The table below lists the lattice parameter a and minimum direct gap of 13 crystals with the zinc-blende structure, calculated at the LDA level with GPAW.

| crystal | a (Å) | minimum direct gap (eV) |
|---|---|---|
| LaAs | 6.6659 | 1.28 |
| AgI | 6.3660 | 1.06 |
| AlAs | 5.6363 | 1.97 |
| SiGe | 5.5126 | 1.68 |
| AlP | 5.4374 | 3.22 |
| BeSe | 5.0882 | 4.42 |
| HfC | 4.9620 | 0.19 |
| BAs | 4.7391 | 3.30 |
| GaN | 4.5161 | 1.84 |
| AlN | 4.3506 | 4.38 |
| SiC | 4.3353 | 4.53 |
| BeO | 3.7828 | 7.68 |
| BN | 3.5788 | 8.84 |

LaAs shows the largest lattice parameter a in the table, at 6.6659 Å, whilst BN shows the smallest, at 3.5788 Å. On the whole, crystals with a larger minimum direct gap have a smaller lattice parameter a. This does not hold for every pair. AlAs has the larger minimum direct gap (1.97 eV against 0.19 eV for HfC), yet its lattice parameter a is larger: 5.6363 Å against 4.9620 Å. BeSe and GaN should be flagged as well. In spite of the larger minimum direct gap of BeSe (4.42 eV, compared with 1.84 eV for GaN), the lattice parameter a of BeSe is larger, at 5.0882 Å against 4.5161 Å. Splitting the table, the 3 crystals that contain nitrogen give a mean lattice parameter a of 4.1485 Å and the others 5.2526 Å.